The table below lists the distance to the site's neighbours and change in volume per atom of 9 point defects in crystals that contain germanium. All values were calculated with PBEsol in the unnamed code.

| crystal | crystal structure | defect | mean distance to neighbours (Å) | change in volume (%) |
|---|---|---|---|---|
| Pt2Ge | P-62m | 16.7% Pd | 2.71 | −0.784 |
| Ge2BiSbTe5 | Cm | Si-doped, cell of 36 atoms | 2.88 | −1.505 |
| CuIrGeS4 | Imma | Si-doped, cell of 28 atoms | 2.33 | −1.149 |
| CaGe2O5 | P-1 | 5% Se | 2.35 | 4.774 |
| Si3Ge | P3m1 | 2.78% P | 2.35 | −0.317 |
| Si3Ge3N8 | P-6 | 8.33% Al | 1.84 | 0.167 |
| MgGeAs2 | I-42d | Se-doped, cell of 32 atoms | 2.61 | 1.415 |
| SiGe | Cm | 10% Bi | 2.70 | 3.425 |
| SiGe3 | P-4m2 | In-doped, cell of 64 atoms | 2.56 | 0.937 |

Of the crystals in the table, CaGe2O5 with 5% Se had the largest change in volume per atom, at 4.774 %, and Si-doped Ge2BiSbTe5 the smallest, at −1.505 %. The distance to the site's neighbours did not follow the change in volume per atom in any recognizable way among these crystals.